The table lists the ionisation energy, electron affinity and band gap of 11 single layers, as calculated with PBE+rVV10L in VASP. The geometries were taken from an earlier relaxation with PBE.

```
crystal      ionisation energy (eV)  electron affinity (eV)  band gap (eV)
Zn3GeTeSe2S                    4.99                    3.68          1.311
P2Te2S                         4.57                    3.87          0.697
ScSbTe3                        5.10                    4.38          0.722
Bi2Te3                         5.47                    4.55          0.918
GaSbTe3                        4.84                    4.69          0.149
Y2Te2S                         5.70                    5.00          0.698
ZrSe2                          5.63                    5.15          0.476
ZrHf3S8                        6.43                    5.20          1.232
SiSe2                          5.68                    5.23          0.448
SnSeS                          6.21                    5.28          0.932
Bi2S3                          6.48                    5.41          1.071
```

With 5.41 eV, the electron affinity of Bi2S3 is the largest in the table. That of Zn3GeTeSe2S, 3.68 eV, is the smallest. A larger electron affinity is in general accompanied by a higher ionisation energy. An exception is formed by GaSbTe3 and ScSbTe3: GaSbTe3 has the larger electron affinity (4.69 eV against 4.38 eV), yet its ionisation energy is lower (4.84 eV against 5.10 eV). For the 6 crystals that contain tellurium, the mean electron affinity amounts to 4.36 eV. For all others it is 5.25 eV.